The following table gives the density of states near the Fermi level and maximum atomic spin moment of 18 point defects in crystals that contain chromium. Every value in it was calculated with r2SCAN in the unnamed plane-wave code. Before these calculations, the structures had been relaxed with another method, namely PBEsol.

| crystal | crystal structure | defect | DOS within 0.4 eV of the Fermi level (states/eV per atom) | max. spin moment of an atom (μB) |
|---|---|---|---|---|
| Mg6ZnCrO8 | P4/mmm | Mg vacancy (site 2 of 3), cell of 31 atoms | 0.00 | 2.429 |
| MnCrO4 | Cmmm | Cl-doped, cell of 24 atoms | 0.21 | 2.346 |
| CrW3C2N2 | Fmm2 | W vacancy (next to 4 C and 2 N), −2.4% biaxial strain in the (001) plane, cell of 23 atoms | 0.24 | 1.247 |
| Nb3CrS6 | P6_322 | Cr vacancy, cell of 39 atoms | 0.26 | 2.645 |
| ZrTi2Cr2N5 | R3m | Sn-doped, cell of 40 atoms | 0.26 | 2.383 |
| VCrO3 | R3c | V vacancy, cell of 39 atoms | 0.26 | 2.287 |
| Zr4CrN5 | Immm | Zr vacancy (site 2 of 2), cell of 29 atoms | 0.27 | 2.484 |
| V3CrO8 | Cmmm | Ta-doped, cell of 24 atoms | 0.28 | 2.191 |
| CrAu7 | Fm-3m | Au-on-Cr antisite, cell of 32 atoms | 0.30 | 3.832 |
| CrW2MoN4 | Cm | W vacancy (site 2 of 2), cell of 23 atoms | 0.31 | 2.151 |
| Hf2CrCN2 | P3m1 | Cr-on-Hf antisite (next to 3 C and 3 N), cell of 24 atoms | 0.31 | 2.323 |
| CrMo3N4 | P-3m1 | Cr vacancy, cell of 31 atoms | 0.32 | 2.294 |
| Sr2CrO4 | I4/mmm | Fe-doped, cell of 35 atoms | 0.33 | 3.122 |
| CrNiSe2 | P-3m1 | N-doped, cell of 36 atoms | 0.35 | 2.940 |
| Cr2CuS4 | spinel | Cu vacancy, cell of 27 atoms | 0.36 | 2.569 |
| Cr2FeS4 | spinel | Fe-on-Cr antisite, cell of 28 atoms | 0.37 | 3.116 |
| CrCo3Si4 | R3 | Si vacancy (next to 6 Co, 1 Cr and 6 Si), cell of 31 atoms | 0.47 | 2.249 |
| CrSi | P2_13 | H interstitial, cell of 33 atoms | 0.66 | 1.273 |

Of the crystals in the table, the H interstitial in CrSi has the highest density of states near the Fermi level (0.66 states/eV per atom) and the Mg vacancy in Mg6ZnCrO8 the lowest (0.00 states/eV per atom). I can make out no clear relation between maximum atomic spin moment and density of states near the Fermi level in this table.